The table below lists the maximum atomic spin moment and gap between filled and empty levels of 10 point defects in crystals that contain oxygen, as calculated with SCAN+rVV10 in VASP. The crystal structures had been relaxed with HSE06 before these calculations.

\begin{tabular}{lrrrr}
\hline
crystal & crystal structure & defect & max. spin moment of an atom (μB) & gap between filled and empty levels (eV) \\
\hline
HfO2 & P2\_1/c & Br-doped, cell of 24 atoms & 0.33 & 0.453 \\
GeO2 & P3\_121 & Bi-doped, cell of 27 atoms & 0.24 & 0.471 \\
SrCa4O5 & C2/m & P-doped, cell of 30 atoms & 0.34 & 0.530 \\
SiO2 & rutile & Ir-doped, cell of 48 atoms & 0.66 & 0.723 \\
BaLa2PdO5 & P4/mbm & In-doped, cell of 36 atoms & 0.69 & 0.782 \\
TiZnO3 & R3c & As-doped, cell of 40 atoms & 0.34 & 0.855 \\
Ga4CdO7 & C2/c & Ga vacancy (site 2 of 2), cell of 23 atoms & 0.74 & 1.101 \\
La2MgHfO6 & P2\_1/c & 8.33\% N & 0.54 & 1.135 \\
MgAl2O4 & Cmcm & H-doped, cell of 70 atoms & 0.06 & 1.666 \\
Bi2S3O12 & C2/c & P-doped, cell of 34 atoms & 0.39 & 1.942 \\
\hline
\end{tabular}

The largest gap between filled and empty levels is found for P-doped Bi2S3O12 and the smallest for Br-doped HfO2. Sorting the crystals by gap between filled and empty levels gives no recognizable order in the maximum atomic spin moment.